**Density of states near the Fermi level and maximum atomic spin moment of films with (001) faces**

The values of density of states near the Fermi level and maximum atomic spin moment in this table are calculated, not measured. They come from LDA runs in SIESTA 5.4.2 for 12 films with (001) faces. The geometries used here come from an earlier relaxation with PBEsol.

| crystal | crystal structure | film | DOS within 0.2 eV of the Fermi level (states/eV per atom) | max. spin moment of an atom (μB) |
|---|---|---|---|---|
| CoRu3(001) | C2/m | 13.7 Å | 1.352 | 0.628 |
| FeCo(001) | Imma | 15.9 Å | 0.835 | 2.846 |
| CoRuSiGe(001) | P2_1 | 9.4 Å | 0.892 | 0.378 |
| Fe2MoB4(001) | Immm | 12.5 Å | 0.579 | 1.532 |
| MnSi(001) | P2_13 | 4.5 Å | 0.686 | 2.795 |
| Fe2Si(001) | I4/mmm | 13.2 Å | 0.980 | 2.248 |
| CoRu(001) | Cmcm | 11.7 Å | 1.528 | 1.069 |
| GaMo4S8(001) | F-43m | 14.5 Å | 0.542 | 0.001 |
| MnAlGe(001) | P4/nmm | 17.5 Å | 0.688 | 1.976 |
| Co2NiCu2(001) | Immm | 18.6 Å | 1.192 | 1.746 |
| NiPd(001) | C2/m | 4.3 Å | 1.716 | 0.800 |
| MnFe2(001) | Fmmm | 11.9 Å | 1.308 | 2.211 |

- In this set, the density of states near the Fermi level does not follow the maximum atomic spin moment in any clear way.
- The 3 crystals that contain ruthenium have a mean maximum atomic spin moment of 0.692 μB. The others have a mean of 1.795 μB.
- The largest maximum atomic spin moment here is 2.846 μB, for FeCo(001). The smallest is 0.001 μB, for GaMo4S8(001).